Band gap, work function, density of states near the Fermi level and surface energy of films with (11-20) faces from calculation

We calculated the band gap, work function, density of states near the Fermi level and surface energy of 8 films with (11-20) faces with PBEsol in Quantum ESPRESSO. The results are collected in the table.

| crystal | crystal structure | film | band gap (eV) | work function (eV) | DOS within 0.2 eV of the Fermi level (states/eV per atom) | surface energy (J/m²) |
|---|---|---|---|---|---|---|
| ZrTaNb2N4(11-20) | P3m1 | 6.0 Å | 0.0 | 3.89 | 0.6 | 2.771 |
| TiNbC2(11-20) | R-3m | 7.7 Å | 0.0 | 3.90 | 0.4 | 3.677 |
| V2CO(11-20) | R-3m | 7.3 Å | 0.0 | 4.02 | 0.8 | 2.669 |
| NbP(11-20) | WC type | 4.9 Å | 0.0 | 4.38 | 1.0 | 2.570 |
| Cd2SnTeSe2(11-20) | P-3m1 | 6.3 Å | 0.0 | 4.57 | 0.4 | 0.560 |
| PdTe2(11-20) | CdI2 type | 6.1 Å | 0.0 | 4.90 | 0.4 | 0.698 |
| NiPd2IrSi2(11-20) | P3m1 | 7.9 Å | 0.0 | 4.91 | 0.5 | 1.974 |
| PtRh(11-20) | R-3m | 6.8 Å | 0.0 | 5.01 | 1.9 | 2.533 |

The highest surface energy belongs to TiNbC2(11-20) (3.677 J/m²). The lowest belongs to Cd2SnTeSe2(11-20) (0.560 J/m²). In general, the surface energy is lower where the work function is larger. PtRh(11-20) and Cd2SnTeSe2(11-20) run against this tendency. The work function is 5.01 eV for PtRh(11-20) and 4.57 eV for Cd2SnTeSe2(11-20), but the surface energy of PtRh(11-20), 2.533 J/m², is higher than that of Cd2SnTeSe2(11-20), 0.560 J/m². The 3 crystals that contain niobium have a mean surface energy of 3.006 J/m². For the others, the mean is 1.687 J/m².